# Crystals that contain oxygen: calculated minimum direct gaps

This table contains 13 crystals that contain oxygen. Their minimum direct gaps were computed in GPAW 26.7.0 with r2SCAN. The values of mean atomic mass were obtained from the formula, not from the calculations.

| crystal | structure | minimum direct gap (eV) | mean atomic mass (u) |
|---|---|---|---|
| Ge4PbO9 | C2 | 4.44 | 46 |
| ZrSiO4 | P-3m1 | 4.34 | 31 |
| HfZn2SnO6 | R3 | 3.40 | 52 |
| SiBi12O20 | I23 | 3.20 | 87 |
| TiO2 | P4_2/nmc | 2.96 | 27 |
| WSnO5 | I4mm | 2.86 | 55 |
| ScAl2BiO6 | P4/mmm | 2.82 | 40 |
| ZrTiGe2O6 | Amm2 | 2.76 | 38 |
| InHO2 | Pmn2_1 | 2.54 | 37 |
| SnO2 | Pbcn | 2.08 | 50 |
| ZrIn2SnO6 | R32 | 1.79 | 54 |
| MoTeO6 | P4/mbm | 0.59 | 40 |
| MgHg7O8 | Cm | 0.50 | 97 |

For Ge4PbO9 a minimum direct gap of 4.44 eV was obtained, the largest in the set, and for MgHg7O8 one of 0.50 eV, the smallest. The values show no evident connection between the minimum direct gap and the mean atomic mass.